Collected here are the minimum optical phonon frequency, elastic constant C12 and elastic constant C11 of 9 crystals of space group R3m, as obtained from PBE+D3(BJ) calculations in CP2K.

| crystal | min. optical phonon at Γ (cm⁻¹) | C12 (GPa) | C11 (GPa) |
|---|---|---|---|
| Cd2BiCl | 12.4 | 41.92 | 39.4 |
| LiAlTe2 | 42.8 | 27.34 | 64.1 |
| AlBSbN | 85.1 | 63.99 | 214.0 |
| LiAlS2 | 83.6 | 40.61 | 97.2 |
| InAuSb2 | 20.6 | 49.71 | 58.6 |
| InBSbAs | 51.9 | 38.97 | 122.4 |
| Al2SbAs | 58.5 | 36.56 | 112.6 |
| LiAlSe2 | 55.9 | 34.52 | 79.3 |
| GeSnP2 | 53.3 | 18.93 | 94.2 |

On the whole, a higher minimum optical phonon frequency goes with a higher elastic constant C11 in this table. For LiAlS2 and InBSbAs the tendency does not hold. With 83.6 cm⁻¹, the minimum optical phonon frequency of LiAlS2 is higher than the 51.9 cm⁻¹ of InBSbAs, yet its elastic constant C11, 97.2 GPa, is lower than 122.4 GPa.

The 5 crystals that contain aluminium have a mean minimum optical phonon frequency of 65.2 cm⁻¹, the others one of 34.5 cm⁻¹. AlBSbN and LiAlS2 have nearly the same minimum optical phonon frequency, 85.1 cm⁻¹ and 83.6 cm⁻¹, but clearly different elastic constant C11, 214.0 GPa and 97.2 GPa.